Table of ionisation energy, minimum direct gap and electron affinity for films that contain arsenic

The table lists the ionisation energy, minimum direct gap and electron affinity of 13 films that contain arsenic, all calculated with LDA in VASP 6.6.1. The structures come from an earlier relaxation with r2SCAN.

| crystal | crystal structure | film | ionisation energy (eV) | minimum direct gap (eV) | electron affinity (eV) |
|---|---|---|---|---|---|
| In3AsP2(010) | Imm2 | 6.3 Å | 5.23 | 0.87 | 4.8 |
| GaAlAs2(11-20) | P3m1 | 16.0 Å | 5.29 | 1.11 | 4.2 |
| Al2GaIn2As5(11-20) | R3m | 8.3 Å | 5.32 | 1.17 | 4.2 |
| AlGa2As3(010) | Imm2 | 6.0 Å | 5.46 | 0.68 | 5.2 |
| GaInAs2(11-20) | R3m | 8.3 Å | 5.16 | 0.93 | 4.2 |
| Al4GaAsP4(11-20) | R3m | 3.9 Å | 6.06 | 2.17 | 4.0 |
| ZnSnAsP(010) | Cc | 12.2 Å | 5.18 | 0.68 | 4.7 |
| MgBe2As2(11-20) | P-3m1 | 11.3 Å | 4.78 | 0.78 | 4.0 |
| Al4SbAsP2(11-20) | R3m | 8.1 Å | 5.36 | 1.21 | 4.4 |
| Al2GaAs3(11-20) | P3m1 | 4.0 Å | 5.72 | 1.88 | 3.9 |
| Al2In3As5(11-20) | R3m | 8.4 Å | 5.30 | 1.09 | 4.2 |
| GaAs(001) | Pa-3 | 3.5 Å | 5.69 | 1.82 | 4.1 |
| Al4As3P(010) | Cm | 9.9 Å | 5.69 | 1.79 | 4.1 |

Where the ionisation energy is higher, the minimum direct gap tends to be larger too. The tendency fails for AlGa2As3(010) against GaAlAs2(11-20): the ionisation energy of AlGa2As3(010) is higher (5.46 eV versus 5.29 eV), and still its minimum direct gap is smaller (0.68 eV versus 1.11 eV). Of all entries, Al4GaAsP4(11-20) shows the highest ionisation energy (6.06 eV), while MgBe2As2(11-20) shows the lowest ionisation energy (4.78 eV). Splitting the table, we find a mean ionisation energy of 5.53 eV among the 8 crystals that contain aluminium and 5.21 eV among the remaining ones.